Point defects in crystals that contain silicon: maximum gap near the Fermi level and defect formation energy

For 15 point defects in crystals that contain silicon, the table gives the maximum gap near the Fermi level and defect formation energy calculated with PBE in GPAW.

```
crystal      crystal structure                                              defect  max. gap near the Fermi level (eV)  defect formation energy (eV)
SiC                zinc blende                        Si vacancy, cell of 53 atoms                                 0.6                           7.3
TaInSi2O8                I-4m2                    O interstitial, cell of 37 atoms                                 3.1                           2.6
Si3GeSn4O16               Imm2          Sn vacancy (site 3 of 4), cell of 23 atoms                                 1.6                          10.4
Si4SnC5                    R3m                   Cu interstitial, cell of 31 atoms                                 0.5                           5.3
Ge2SiN4                  I-42d                 Si-on-Ge antisite, cell of 28 atoms                                 2.3                          -2.2
Si                     diamond                    H interstitial, cell of 33 atoms                                 0.4                           1.5
Si3GeO8                   Pmmm           O vacancy (site 3 of 4), cell of 35 atoms                                 3.2                           4.4
Si3Ge2                     R3m  Si-on-Ge antisite (next to 4 Ge), cell of 40 atoms                                 0.5                           0.1
Si5GeN8                    I-4   Ge-on-Si antisite (site 2 of 2), cell of 28 atoms                                 3.6                           2.4
Si2Ge                     C2/m   Ge-on-Si antisite (site 4 of 4), cell of 24 atoms                                 0.5                           0.1
SiO2                    Pna2_1           O vacancy (site 1 of 2), cell of 23 atoms                                 5.5                           0.8
Mg2SiSnN4                  I-4                 Si-on-Sn antisite, cell of 32 atoms                                 2.2                          -2.7
Si3Ge3N8                  R-3m   Si-on-Ge antisite (4-fold site), cell of 28 atoms                                 2.4                          -1.7
Si5GeC4                    I-4   Ge-on-Si antisite (4-fold site), cell of 40 atoms                                 0.9                           1.0
Si2GeSnO8                   C2           O vacancy (site 2 of 4), cell of 23 atoms                                 3.4                           3.2
```

In these data, defect formation energy and maximum gap near the Fermi level do not appear to be related in any clear way. Of all entries, the O vacancy in SiO2 has the largest maximum gap near the Fermi level, at 5.5 eV, and the H interstitial in Si the smallest, at 0.4 eV. For the defect energies, the defects are neutral and the reference for exchanged atoms is the pure elements.